**Density of states near the Fermi level and net spin moment per atom computed for a set of films that contain iron**

Listed below are 17 films that contain iron with their density of states near the Fermi level and net spin moment per atom, all calculated with LDA using FLEUR. The crystal structures had been relaxed beforehand with a different method, PBEsol.

| crystal | crystal structure | film | DOS within 0.2 eV of the Fermi level (states/eV per atom) | net moment per atom (μB) |
|---|---|---|---|---|
| FeRh2(110) | – | 8 Å, Fe at the surface | 1.457 | 1.15 |
| FeCoRu(010) | – | 8 Å, Ru at the surface | 1.455 | 1.30 |
| Fe3Pt(111) | Cu3Au type | 6.4 Å | 1.443 | 2.11 |
| MnFe2Ni2(110) | – | 8 Å, Mn at the surface | 1.417 | 1.89 |
| Fe3CoNi(001) | – | 13 Å, Co at the surface | 1.335 | 1.82 |
| FeNiPt2(110) | Pmmm | 8.6 Å | 1.222 | 1.03 |
| FeCo(010) | Cmmm | 11.9 Å | 1.150 | 2.12 |
| FeRu2Sn(110) | Heusler | 8.7 Å | 1.142 | 0.84 |
| Fe2Co(010) | – | 8 Å, Fe at the surface | 1.119 | 2.23 |
| V2MnFe(110) | P4/mmm | 4.0 Å | 1.110 | 0.00 |
| Mn2Fe3Ni5(101) | – | 10 Å, Mn at the surface | 1.050 | 1.65 |
| Fe3NiPd(001) | – | 13 Å, Pd at the surface | 1.050 | 1.70 |
| Fe3Co2(001) | I4/mmm | 14.1 Å | 1.045 | 2.29 |
| FePd(11-20) | R-3m | 8.0 Å | 0.896 | 1.62 |
| Fe2CoO3(001) | – | 13 Å, Fe at the surface | 0.852 | 1.80 |
| Ga2Fe5B3(001) | – | 7 Å, Ga at the surface | 0.750 | 0.55 |
| FeB4(010) | Pnnm | 13.2 Å | 0.235 | 0.02 |

No clear trend links the density of states near the Fermi level to the net spin moment per atom here.